This table gives calculated values of the work function, density of states near the Fermi level and surface energy for 10 films with (110) faces. The calculations used PBEsol and were carried out in VASP.

\begin{tabular}{lrrrrr}
\hline
crystal & crystal structure & film & work function (eV) & DOS within 0.2 eV of the Fermi level (states/eV per atom) & surface energy (J/m²) \\
\hline
MoB4(110) & Immm & 10.1 Å & 5.1 & 0.242 & 2.273 \\
PdSe2(110) & Pa-3 & 6.7 Å & 5.0 & 0.581 & 0.676 \\
ZnCo2Ge(110) & Heusler & 4.0 Å & 4.8 & 1.491 & 1.726 \\
Ti2TaAl3(110) & Pmmm & 6.9 Å & 4.5 & 1.026 & 1.953 \\
ZrTiSi4(110) & C2/m & 10.5 Å & 3.2 & 0.411 & 2.055 \\
TiH2(110) & fluorite & 10.8 Å & 3.2 & 0.529 & 1.901 \\
Ho2ZnPd(110) & P4/mmm & 5.0 Å & 3.1 & 2.401 & 0.970 \\
NbVN2(110) & Cmc2\_1 & 11.8 Å & 2.9 & 0.510 & 3.290 \\
SrCd(110) & CsCl type & 8.4 Å & 2.9 & 1.021 & 0.613 \\
LuH2(110) & fluorite & 5.3 Å & 2.4 & 0.308 & 1.413 \\
\hline
\end{tabular}

The surface energy does not follow the work function in any recognizable way across the crystals listed.